Here are 13 point defects in crystals that contain oxygen. The columns show distance to the site's neighbours and change in volume per atom. These are calculated values. The method is SevenNet-l3i5, and the program is SevenNet.

```
crystal,crystal structure,defect,mean distance to neighbours (Å),change in volume (%)
GeO2,Pbcn,"P-doped, cell of 24 atoms",1.776,-2.012
Mg2GeSnO6,R3,"Si-doped, cell of 40 atoms",1.851,-1.208
SrO,rock salt,6.25% Ag,2.677,-0.967
IrO2,Pa-3,"N-doped, cell of 24 atoms",1.980,0.186
CoPdSO,R3m,"F-doped, cell of 28 atoms",2.220,0.218
ZnCdSn2O6,R3,"In-doped, cell of 40 atoms",2.206,0.500
Mg6ZnO7,R-3m,14.3% N,2.225,0.639
SrCa2Cu3O6,Cmmm,"F-doped, cell of 24 atoms",2.116,1.046
HfGeO4,I4_1/a,"F-doped, cell of 24 atoms",2.094,1.680
Li4SiO4,P-1,"F-doped, cell of 36 atoms",1.831,1.971
MgZn2O3,P3m1,"F-doped, cell of 24 atoms",2.192,2.101
BaMg2P2O8,R-3,25% As,1.722,2.183
SiO2,rutile,25% F,2.292,57.153
```

Among these crystals, SiO2 with 25% F has the largest change in volume per atom. P-doped GeO2 has the smallest one. The change in volume per atom and the distance to the site's neighbours show no clear relation in this table.